# Computed volume per atom and minimum direct gap for crystals that contain sodium

For this table we took 16 crystals that contain sodium and ran PBEsol calculations in VASP to get their volume per atom and minimum direct gap. The mean atomic mass column came from the formulas, not from the calculations.

\begin{tabular}{lrrrr}
\hline
crystal & structure & volume per atom (Å³) & minimum direct gap (eV) & mean atomic mass (u) \\
\hline
CsNa2Sb & Heusler & 31.86 & 0.80 & 75.16 \\
Na2Mg2SbP & P4mm & 24.04 & 0.82 & 41.22 \\
NaAsIN & R3m & 19.00 & 1.07 & 59.70 \\
Na2Se & Pn-3m & 40.31 & 1.42 & 41.65 \\
NaCuH2S2 & Pm & 15.64 & 1.50 & 25.45 \\
NaSrHfBiO6 & F-43m & 13.86 & 1.72 & 59.41 \\
Na3CaBiSe4 & P-43m & 31.39 & 1.95 & 70.43 \\
NaTlH2O2 & Pm & 14.29 & 2.31 & 43.56 \\
NaZnHBr2 & Pmmm & 19.41 & 2.35 & 49.84 \\
NaLaTa2O7 & I-4m2 & 14.65 & 2.44 & 57.80 \\
NaLi3H8N4 & C2 & 8.74 & 2.76 & 6.74 \\
Na2InH4ClO4 & P4/nmm & 13.13 & 3.37 & 22.02 \\
NaCO2 & P2\_1/c & 11.85 & 3.39 & 16.75 \\
NaMgBO3 & C2/c & 9.97 & 3.67 & 17.68 \\
Na2LiInF6 & Fm-3m & 13.02 & 4.97 & 28.17 \\
NaLiMg2F6 & Amm2 & 10.47 & 6.91 & 19.25 \\
\hline
\end{tabular}

When we lined up minimum direct gap against volume per atom, the crystals with a larger minimum direct gap mostly had a smaller volume per atom, though not in every case. An exception we marked was Na2LiInF6. Its minimum direct gap of 4.97 eV was larger than the 2.76 eV of NaLi3H8N4, but its volume per atom of 13.02 Å³ came out larger than the 8.74 Å³ of NaLi3H8N4. Averaged over the 3 crystals that contain lithium, the volume per atom came to 10.74 Å³, and over the rest to 19.95 Å³.